Results for films with (11-20) faces that contain oxygen: minimum direct gap and surface energy

Using CP2K with LDA, we computed minimum direct gap and surface energy for 7 films with (11-20) faces that contain oxygen. The values follow.

```
crystal           crystal structure   film  minimum direct gap (eV)  surface energy (J/m²)
Y2O3(11-20)                   P-3m1  5.5 Å                      2.3                   1.88
LaYO3(11-20)                   P3m1  7.6 Å                      3.1                   1.36
KScO2(11-20)                   R-3m  8.0 Å                      2.6                   1.35
MgZn2CdO4(11-20)               P3m1  4.9 Å                      1.6                   1.22
CdGeO3(11-20)                  R-3c  7.9 Å                      1.1                   1.10
LaCuO2(11-20)                  R-3m  7.7 Å                      2.1                   0.92
ScZnAlO4(11-20)                 R3m  6.5 Å                      2.7                   0.58
```

In this set, the minimum direct gap does not follow the surface energy in any clear way. Values of surface energy run from 0.58 J/m² (ScZnAlO4(11-20)) up to 1.88 J/m² (Y2O3(11-20)).